### Calculated mean nearest-neighbour distance and surface energy of films that contain oxygen

Calculations with SevenNet-0 in SevenNet 0.13.0 were made for 12 films that contain oxygen, and the mean nearest-neighbour distance and surface energy obtained from them are listed below.

| crystal | crystal structure | film | mean nearest-neighbour distance (Å) | surface energy (J/m²) |
|---|---|---|---|---|
| InCuO2(11-20) | P3m1 | 3.5 Å | 1.9588 | 0.390 |
| Zn3GeO4(11-20) | R3m | 6.8 Å | 1.9183 | 0.394 |
| Ti2SO(010) | Imm2 | 12.2 Å | 2.1162 | 0.587 |
| NaTmO2(001) | I4_1/amd | 10.3 Å | 2.2261 | 0.761 |
| LiNbO3(11-20) | R3c | 5.2 Å | 1.8818 | 0.762 |
| Mg5ZnO6(010) | Cmmm | 6.3 Å | 2.1178 | 0.873 |
| AlGaO3(0001) | R-3 | 8.8 Å | 1.8719 | 0.891 |
| MgScGaO4(11-20) | R3m | 6.6 Å | 1.9404 | 1.129 |
| PaYO4(110) | I4_1/amd | 5.7 Å | 2.1667 | 1.139 |
| LuTaO4(010) | C2/c | 5.4 Å | 1.9234 | 1.238 |
| SiGeO4(001) | P2_1 | 7.1 Å | 1.6337 | 1.444 |
| HfO2(001) | rutile | 4.8 Å | 1.9943 | 2.200 |

Across these crystals, the mean nearest-neighbour distance did not follow the surface energy in any recognisable way. The values of the surface energy spanned the range between InCuO2(11-20), with 0.390 J/m², and HfO2(001), with 2.200 J/m².